The table below lists the volume per atom, elastic constant C12 and elastic constant C13 of 11 crystals of space group R-3m, all calculated with PET-OMAD-S in UPET.

| crystal | volume per atom (Å³) | C12 (GPa) | C13 (GPa) |
|---|---|---|---|
| Ca4Li2PbBi | 27.8 | 16.05 | 11.22 |
| ZrZnH6 | 6.6 | 59.98 | 59.28 |
| Li4AgCl5 | 17.1 | 21.51 | 24.26 |
| CuInS2 | 22.4 | 35.06 | 49.43 |
| Sr2NCl | 22.3 | 27.29 | 30.03 |
| Hf5CN4 | 11.5 | 137.68 | 173.67 |
| Nb3Al3N8 | 10.8 | 220.36 | 91.54 |
| GaAuTe2 | 23.6 | 54.49 | 63.40 |
| InSbS2 | 23.6 | 31.76 | 45.39 |
| Al2CS | 12.0 | 56.15 | 44.32 |
| SrPb3Se2S2 | 27.5 | 26.35 | 39.26 |

- On the whole, crystals with a higher elastic constant C13 also have a higher elastic constant C12, though the trend is not strict.
- One exception is CuInS2 against Al2CS: CuInS2 has the higher elastic constant C13 (49.43 GPa against 44.32 GPa), yet its elastic constant C12 is lower, at 35.06 GPa compared with 56.15 GPa.
- Of all the entries, Nb3Al3N8 comes out with the highest elastic constant C12 (220.36 GPa) and Ca4Li2PbBi with the lowest elastic constant C12 (16.05 GPa).